# Calculated volume per atom and maximum atomic spin moment of crystals of space group P-6m2

For 11 crystals of space group P-6m2, we calculated volume per atom and maximum atomic spin moment with PBEsol in VASP 6.6.1. The results are in the table.

| crystal | volume per atom (Å³) | max. spin moment of an atom (μB) |
|---|---|---|
| NaMg14V | 22.3 | 2.550 |
| Sc7V | 22.2 | 1.277 |
| TbGaAs | 20.8 | 5.645 |
| Fe4Te3Se | 16.7 | 1.752 |
| Al7Co | 15.2 | 0.410 |
| VPd4Ge | 14.5 | 1.423 |
| ZrCo6Pt4Si2 | 13.0 | 1.269 |
| Sc2NiGeN4 | 11.9 | 0.000 |
| Sc2CoSiN4 | 11.3 | 0.901 |
| AlCo6W | 11.1 | 0.956 |
| VAlHN2 | 8.8 | 0.664 |

Crystals with a larger maximum atomic spin moment mostly have a larger volume per atom as well. AlCo6W is an exception. Its maximum atomic spin moment is larger than that of Al7Co (0.956 μB against 0.410 μB), but its volume per atom is smaller (11.1 Å³ against 15.2 Å³).

This also happens for Fe4Te3Se and Sc7V. Fe4Te3Se has the larger maximum atomic spin moment, 1.752 μB compared with 1.277 μB. Still, the volume per atom of Fe4Te3Se is smaller, 16.7 Å³ compared with 22.2 Å³. Sc7V and ZrCo6Pt4Si2 have nearly the same maximum atomic spin moment (1.277 μB and 1.269 μB). Their volume per atom differs clearly: 22.2 Å³ against 13.0 Å³.